Longitudinal speed of sound, Poisson's ratio and formation energy across crystals that contain molybdenum

This table holds calculated values of longitudinal speed of sound, Poisson's ratio and formation energy for 6 crystals that contain molybdenum. The calculations used vdW-DF-cx and were run in SIESTA 5.4.2. The mean atomic mass column is computed from the chemical formula alone.

```
crystal,longitudinal speed of sound (km/s),mean atomic mass (u),Poisson's ratio,formation energy (eV/atom)
NbMo2 (Fmmm),6.3,94.9,0.315,-0.0751
ReMo2 (Fmmm),6.0,126.0,0.313,0.0723
HfMoN2 (P-6m2),6.4,75.6,0.311,-1.2531
Cd6Mo (Fm-3m),4.0,110.1,0.299,0.1651
Zn6Mo (Fm-3m),4.9,69.7,0.302,0.0257
CoMo2 (Fmmm),6.2,83.6,0.369,0.0378
```

As the formation energy grows, the longitudinal speed of sound tends to fall, though not in every case. ReMo2 and Zn6Mo go against this tendency. ReMo2 has the higher formation energy (0.0723 eV/atom against 0.0257 eV/atom), yet its longitudinal speed of sound, 6.0 km/s, is higher than that of Zn6Mo, 4.9 km/s. At the top of the longitudinal speed of sound range stands HfMoN2 with 6.4 km/s. At the bottom stands Cd6Mo with 4.0 km/s.